This table covers 8 films with (001) faces. Its columns give the work function, mean nearest-neighbour distance and density of states near the Fermi level, computed with WC using SIESTA.

```
crystal       crystal structure                     film  work function (eV)  mean nearest-neighbour distance (Å)  DOS within 0.2 eV of the Fermi level (states/eV per atom)
VO2(001)               P4_2/mnm                    5.6 Å                4.66                               1.7793                                                        0.5
MoO2(001)              P4_2/mnm                    4.0 Å                3.24                               1.9243                                                        0.3
Cu4Pt(001)                    –  13 Å, Cu at the surface                4.19                               2.4974                                                        0.4
Cu3AgPt(001)                  –  13 Å, Ag at the surface                4.08                               2.5621                                                        0.4
Cu3AuPt(001)                  –  13 Å, Au at the surface                4.89                               2.5629                                                        0.4
AgW2(001)                  Fmmm                   20.8 Å                5.51                               2.7056                                                        0.8
ZrHfAg(001)                   –  12 Å, Hf at the surface                3.39                               2.9491                                                        1.5
Zr2Ag(001)                    –  12 Å, Zr at the surface                3.11                               2.9704                                                        1.3
```

The work function and the mean nearest-neighbour distance do not track each other here. Knowing one tells you little about the other. AgW2(001) has the largest work function here, 5.51 eV. Zr2Ag(001) has the smallest, 3.11 eV.